The table lists the density, volume per atom and formation energy of 10 crystals that contain lead, calculated with PET-OMat-S in UPET. Unlike the other columns, the mean atomic mass comes from the formula alone.

```
crystal      structure  mean atomic mass (u)  density (g/cm³)  volume per atom (Å³)  formation energy (eV/atom)
Si5Sn2Pb          Cmm2                  73.1              4.6                 26.21                       0.238
Si2Ge4SnPb         I-4                  84.1              5.3                 26.16                       0.112
MgPbAsP     I2_12_12_1                  84.4              4.9                 28.60                      -0.119
ZrHfPb2S6         Pmm2                  87.6              5.6                 26.17                      -1.029
Ge3Pb            P-6m2                 106.3              6.2                 28.50                       0.173
HgPb2S3           Immm                 118.5              7.8                 25.32                      -0.335
Pb3SeS2           P2/m                 127.4              7.5                 28.08                      -0.550
LaZrGa2Pb2        Amm2                 130.7              8.4                 25.77                      -0.320
YRu3Pb2         P6/mmm                 134.4             10.8                 20.71                       0.301
KPbBi             Imma                 151.8              6.8                 36.97                      -0.262
```

The highest density in the table belongs to YRu3Pb2, 10.8 g/cm³, the lowest to Si5Sn2Pb, 4.6 g/cm³. Crystals with a higher density mostly have a higher mean atomic mass as well. Against this tendency, HgPb2S3 has a higher density than KPbBi (7.8 g/cm³ against 6.8 g/cm³) and yet a lower mean atomic mass (118.5 u against 151.8 u). KPbBi has heavier atoms than HgPb2S3 and is still less dense. Each atom of KPbBi occupies 36.97 Å³, each atom of HgPb2S3 only 25.32 Å³, and this difference in volume decides the density.

These results say nothing about whether every crystal listed can be made. Some of them exist only on paper.